**Calculated in-plane Young's modulus and mean nearest-neighbour distance of sheets that contain titanium**

The entries in the table are the in-plane Young's modulus and mean nearest-neighbour distance of 7 sheets that contain titanium, computed with CHGNet 0.3.0 in the chgnet package.

\begin{tabular}{lrr}
\hline
crystal & in-plane Young's modulus (N/m) & mean nearest-neighbour distance (Å) \\
\hline
TiTe2 & 15.0 & 2.77 \\
TiSe2 & 15.4 & 2.57 \\
HfTi2Se6 & 24.1 & 2.59 \\
TiTeS & 25.2 & 2.56 \\
ZrTiP2Cl2 & 37.1 & 2.49 \\
TiS2 & 55.8 & 2.43 \\
TiO2 & 95.0 & 1.98 \\
\hline
\end{tabular}

- The mean nearest-neighbour distance and the in-plane Young's modulus run roughly against each other: a larger mean nearest-neighbour distance usually comes with a lower in-plane Young's modulus.
- HfTi2Se6 and TiSe2 go against this trend. HfTi2Se6 has the larger mean nearest-neighbour distance of the two (2.59 Å against 2.57 Å), yet its in-plane Young's modulus, 24.1 N/m, is higher than that of TiSe2, 15.4 N/m.
- Of the crystals listed, TiO2 has the highest in-plane Young's modulus, 95.0 N/m, and TiTe2 the lowest, 15.0 N/m.